Density of states near the Fermi level and defect formation energy of point defects in crystals that contain tellurium

Below are the density of states near the Fermi level and defect formation energy of 13 point defects in crystals that contain tellurium. They were calculated with rev-vdW-DF2. The program was Quantum ESPRESSO.

```json
[
  {"crystal": "HfNbTe4", "crystal structure": "P-6m2", "defect": "Cu interstitial, cell of 25 atoms", "DOS within 0.4 eV of the Fermi level (states/eV per atom)": 0.6, "defect formation energy (eV)": 0.058},
  {"crystal": "GaGe2SbTe5", "crystal structure": "P3m1", "defect": "Te vacancy (next to 3 Ga), cell of 35 atoms", "DOS within 0.4 eV of the Fermi level (states/eV per atom)": 0.3, "defect formation energy (eV)": 0.937},
  {"crystal": "Pt3Te2Se2S2", "crystal structure": "P3m1", "defect": "Pt-on-Te antisite (site 2 of 2), cell of 36 atoms", "DOS within 0.4 eV of the Fermi level (states/eV per atom)": 0.3, "defect formation energy (eV)": 0.968},
  {"crystal": "TiTe2", "crystal structure": "CdI2 type", "defect": "Ti vacancy, cell of 26 atoms", "DOS within 0.4 eV of the Fermi level (states/eV per atom)": 0.5, "defect formation energy (eV)": 1.254},
  {"crystal": "PtTeSe", "crystal structure": "P3m1", "defect": "Se-on-Pt antisite, cell of 27 atoms", "DOS within 0.4 eV of the Fermi level (states/eV per atom)": 0.4, "defect formation energy (eV)": 1.291},
  {"crystal": "Pt2TeSeS2", "crystal structure": "P3m1", "defect": "Pt interstitial, cell of 25 atoms", "DOS within 0.4 eV of the Fermi level (states/eV per atom)": 0.3, "defect formation energy (eV)": 2.007},
  {"crystal": "TaMoTeSe3", "crystal structure": "P3m1", "defect": "Mo-on-Te antisite, cell of 24 atoms", "DOS within 0.4 eV of the Fermi level (states/eV per atom)": 0.3, "defect formation energy (eV)": 2.259},
  {"crystal": "PtWTeS3", "crystal structure": "P3m1", "defect": "Pt-on-W antisite, cell of 24 atoms", "DOS within 0.4 eV of the Fermi level (states/eV per atom)": 0.6, "defect formation energy (eV)": 2.274},
  {"crystal": "ZrMoTe2Se2", "crystal structure": "Pm", "defect": "Se vacancy (site 2 of 2), cell of 23 atoms", "DOS within 0.4 eV of the Fermi level (states/eV per atom)": 0.6, "defect formation energy (eV)": 2.695},
  {"crystal": "PtMoTe4", "crystal structure": "P-6m2", "defect": "Te vacancy (next to 3 Mo), cell of 23 atoms", "DOS within 0.4 eV of the Fermi level (states/eV per atom)": 0.6, "defect formation energy (eV)": 3.168},
  {"crystal": "NbWTe2Se2", "crystal structure": "P3m1", "defect": "Se-on-W antisite, cell of 24 atoms", "DOS within 0.4 eV of the Fermi level (states/eV per atom)": 0.6, "defect formation energy (eV)": 3.474},
  {"crystal": "NbMoTeSe3", "crystal structure": "P3m1", "defect": "Mo-on-Se antisite (site 2 of 3), +0.8% biaxial strain in the (0001) plane, cell of 24 atoms", "DOS within 0.4 eV of the Fermi level (states/eV per atom)": 0.3, "defect formation energy (eV)": 3.582},
  {"crystal": "ZrPbTe3", "crystal structure": "R3m", "defect": "Zr vacancy, cell of 34 atoms", "DOS within 0.4 eV of the Fermi level (states/eV per atom)": 0.4, "defect formation energy (eV)": 3.615}
]
```

Among these crystals, the defect formation energy is highest for the Zr vacancy in ZrPbTe3 (3.615 eV). It is lowest for the Cu interstitial in HfNbTe4 (0.058 eV). In this table, the density of states near the Fermi level and the defect formation energy show no clear relation. Consider the 4 crystals that contain molybdenum. Their defect formation energy has a mean of 2.926 eV. The other crystals have a mean defect formation energy of 1.764 eV. These defects are uncharged. Their energies refer to atoms exchanged with the pure elements.